### Table of shear modulus, elastic constant C33, density and elastic constant C44 for crystals that contain sulfur

The table below lists the shear modulus, elastic constant C33, density and elastic constant C44 of 6 crystals that contain sulfur, all calculated with rev-vdW-DF2 in CP2K 2026.2.

| crystal | shear modulus (GPa) | C33 (GPa) | density (g/cm³) | C44 (GPa) |
|---|---|---|---|---|
| Sn2TeS (P4/mmm) | 26.79 | 117 | 5.492 | 15.1 |
| CdHgS2 (P3m1) | 13.91 | 87 | 5.959 | 11.4 |
| NbS2 (CdI2 type) | 35.44 | 57 | 4.518 | 18.8 |
| Sb2S3 (R-3m) | 26.58 | 45 | 4.581 | 27.5 |
| HfSnS4 (P-3m1) | 25.56 | 40 | 5.204 | 11.3 |
| SiSeS (P3m1) | 29.18 | 35 | 3.851 | 10.8 |

In most cases, a higher shear modulus goes together with a lower density. Compared with Sb2S3, Sn2TeS has a higher shear modulus (26.79 GPa vs. 26.58 GPa) and still a higher density (5.492 g/cm³ vs. 4.581 g/cm³), contrary to the trend. At the upper end of the range of density lies CdHgS2 with 5.959 g/cm³, and at the lower end SiSeS with 3.851 g/cm³.